Crystals that contain oxygen: band gap, volume per atom and density of states near the Fermi level

Calculations with PBE in VASP 6.6.1 supply the band gap, volume per atom and density of states near the Fermi level of 13 crystals that contain oxygen, and these values make up the table below.

```
crystal              band gap (eV)  volume per atom (Å³)  DOS within 0.2 eV of the Fermi level (states/eV per atom)
MoSO (P4/nmm)                0.000                15.476                                                        0.5
Na2Ti2Sb2O (I4/mmm)          0.000                20.724                                                        0.5
KNb2BiO6 (P4/mmm)            0.000                13.355                                                        0.4
Ba2ZnOsO6 (Fm-3m)            0.000                13.662                                                        0.5
BaSrNb2O6 (P4/mmm)           0.000                13.735                                                        0.3
GeSnSe2O2 (Cmmm)             0.000                17.864                                                        0.4
Y2TiNiO6 (P4/mmm)            0.000                11.326                                                        0.2
PdO2 (fluorite)              0.000                10.449                                                        0.6
YO (rock salt)               0.000                14.007                                                        0.4
TiNbO4 (I-4m2)               0.000                12.573                                                        0.6
MoSnO4 (Cmmm)                0.000                12.224                                                        0.3
Mg2NbGeO6 (R3)               0.000                11.141                                                        0.5
ZrNbPb2O6 (Fm-3m)            0.000                14.146                                                        0.4
```

In this table, the volume per atom and the density of states near the Fermi level show no clear relation to each other. The largest volume per atom in the table belongs to Na2Ti2Sb2O (20.724 Å³), the smallest to PdO2 (10.449 Å³).

Band gaps calculated with PBE are usually smaller than measured ones. It is known that PBE slightly overestimates volumes, which makes the calculated densities slightly too low.